Given: the density, band gap and mean nearest-neighbour distance of 6 crystals of space group Cmmm that contain oxygen, as calculated with RPBE in GPAW.

| crystal | density (g/cm³) | band gap (eV) | mean nearest-neighbour distance (Å) |
|---|---|---|---|
| GeSnO4 | 6.22 | 0.556 | 1.967 |
| TiSiO4 | 4.02 | 1.154 | 1.858 |
| TiGeO4 | 4.86 | 1.206 | 1.941 |
| SiGe3O8 | 5.42 | 1.628 | 1.862 |
| Ta2O5 | 7.28 | 2.163 | 1.961 |
| SiGeO4 | 5.00 | 2.407 | 1.841 |

Crystals with a higher density mostly have a larger mean nearest-neighbour distance. Compare SiGe3O8 and TiGeO4: SiGe3O8 has the higher density (5.42 g/cm³, 4.86 g/cm³), but the smaller mean nearest-neighbour distance (1.862 Å, 1.941 Å). Those that contain silicon, 3 in all, average 4.81 g/cm³ in density. The remaining crystals average 6.12 g/cm³.